**Table of volume per atom, maximum atomic spin moment and formation energy for crystals that contain scandium**

This table holds calculated volume per atom, maximum atomic spin moment and formation energy for 11 crystals that contain scandium. The method is PBE, and the program is VASP. Unlike the other columns, the mean atomic mass is taken from the formula alone.

```json
[
  {"crystal": "GdScSb4", "structure": "Amm2", "volume per atom (Å³)": 26.3, "mean atomic mass (u)": 115, "max. spin moment of an atom (μB)": 6.7, "formation energy (eV/atom)": -0.610},
  {"crystal": "Sc3Mn3Sn2", "structure": "P-6m2", "volume per atom (Å³)": 19.2, "mean atomic mass (u)": 67, "max. spin moment of an atom (μB)": 3.3, "formation energy (eV/atom)": -0.104},
  {"crystal": "Sc3Mn3B", "structure": "Fd-3m", "volume per atom (Å³)": 16.5, "mean atomic mass (u)": 44, "max. spin moment of an atom (μB)": 2.8, "formation energy (eV/atom)": -0.032},
  {"crystal": "ScFe2Ge2", "structure": "Pbcm", "volume per atom (Å³)": 14.4, "mean atomic mass (u)": 60, "max. spin moment of an atom (μB)": 2.0, "formation energy (eV/atom)": -0.459},
  {"crystal": "ScAl8Fe4", "structure": "I4/mmm", "volume per atom (Å³)": 14.2, "mean atomic mass (u)": 37, "max. spin moment of an atom (μB)": 1.4, "formation energy (eV/atom)": -0.424},
  {"crystal": "RbScCuN2", "structure": "P-4m2", "volume per atom (Å³)": 19.2, "mean atomic mass (u)": 44, "max. spin moment of an atom (μB)": 0.2, "formation energy (eV/atom)": -0.404},
  {"crystal": "Sc5Co2C7", "structure": "Cmmm", "volume per atom (Å³)": 11.5, "mean atomic mass (u)": 30, "max. spin moment of an atom (μB)": 0.0, "formation energy (eV/atom)": -0.323},
  {"crystal": "Sc5In4Co2", "structure": "Pbam", "volume per atom (Å³)": 20.0, "mean atomic mass (u)": 73, "max. spin moment of an atom (μB)": 0.0, "formation energy (eV/atom)": -0.455},
  {"crystal": "ScFeNiSi3", "structure": "I4/mmm", "volume per atom (Å³)": 14.4, "mean atomic mass (u)": 41, "max. spin moment of an atom (μB)": 0.0, "formation energy (eV/atom)": -0.547},
  {"crystal": "ScNi2Si3", "structure": "I4/mmm", "volume per atom (Å³)": 14.3, "mean atomic mass (u)": 41, "max. spin moment of an atom (μB)": 0.0, "formation energy (eV/atom)": -0.666},
  {"crystal": "Sc3Fe2Ge3", "structure": "Cmcm", "volume per atom (Å³)": 16.7, "mean atomic mass (u)": 58, "max. spin moment of an atom (μB)": 0.0, "formation energy (eV/atom)": -0.633}
]
```

Crystals with a higher mean atomic mass mostly have a larger volume per atom too. ScFe2Ge2 and RbScCuN2 go against this. ScFe2Ge2 has the higher mean atomic mass, 60 u to 44 u, while its volume per atom of 14.4 Å³ is smaller than the 19.2 Å³ of RbScCuN2. The volume per atom ranges from 11.5 Å³ for Sc5Co2C7 up to 26.3 Å³ for GdScSb4.